## Results for point defects in crystals that contain nitrogen: gap between filled and empty levels and maximum atomic spin moment

For 6 point defects in crystals that contain nitrogen, the gap between filled and empty levels and maximum atomic spin moment given here were obtained from calculations with PBE+D3(BJ), performed in Quantum ESPRESSO. Structural relaxation preceded these calculations and was performed with r2SCAN.

| crystal | crystal structure | defect | gap between filled and empty levels (eV) | max. spin moment of an atom (μB) |
|---|---|---|---|---|
| Si3N4 | I-43d | N vacancy, cell of 27 atoms | 0.000 | 0.045 |
| SiGe5N8 | Pm | N vacancy (site 1 of 8), cell of 27 atoms | 0.000 | 0.064 |
| Si2GeN4 | P1 | N vacancy (site 8 of 16), cell of 27 atoms | 0.546 | 0.068 |
| Al6P5N | P31m | N interstitial, cell of 37 atoms | 0.391 | 0.106 |
| NaNO2 | Imm2 | Na vacancy, cell of 31 atoms | 0.050 | 0.128 |
| SiGe2Sn3N8 | Imm2 | N interstitial, cell of 29 atoms | 0.000 | 0.265 |

The values given here reveal no systematic dependence of the maximum atomic spin moment on the gap between filled and empty levels.